# Crystals that contain strontium and their mean nearest-neighbour distance, formation energy and minimum direct gap

I calculated the mean nearest-neighbour distance, formation energy and minimum direct gap of 11 crystals that contain strontium with PBEsol, running VASP 6.6.1, and set out the values in the table below.

| crystal | mean nearest-neighbour distance (Å) | formation energy (eV/atom) | minimum direct gap (eV) |
|---|---|---|---|
| Sr2AsBr (R-3m) | 3.111 | -1.64 | 1.311 |
| SrCa2Ti3O9 (Amm2) | 2.000 | -3.25 | 2.297 |
| Sr3Zr2HfO9 (Cmmm) | 2.217 | -3.40 | 3.678 |
| SrAl2Te4 (I422) | 2.755 | -0.80 | 1.508 |
| Sr2HfTiO6 (P4/m) | 2.108 | -3.37 | 2.643 |
| SrAgHS (P4/nmm) | 2.547 | -0.83 | 1.328 |
| SrCaHfTiO6 (F-43m) | 2.122 | -3.32 | 2.510 |
| BaSrO2 (P-6m2) | 2.613 | -2.68 | 2.845 |
| BaSrH4 (P4/mmm) | 2.581 | -0.50 | 0.678 |
| BaSrBi2O6 (Cm) | 2.236 | -1.93 | 0.968 |
| Sr4As2O (I4/mmm) | 2.718 | -1.65 | 1.131 |

There is a tendency, though not a strict one, for the minimum direct gap to decrease as the formation energy increases. Consider SrAl2Te4 and BaSrBi2O6. The formation energy is -0.80 eV/atom for SrAl2Te4 and -1.93 eV/atom for BaSrBi2O6, so SrAl2Te4 has the higher formation energy. Its minimum direct gap, however, is larger: 1.508 eV, as against 0.968 eV.

The 3 crystals that contain hafnium have a mean minimum direct gap of 2.944 eV, the others one of 1.508 eV. The largest minimum direct gap in the table belongs to Sr3Zr2HfO9 and the smallest to BaSrH4.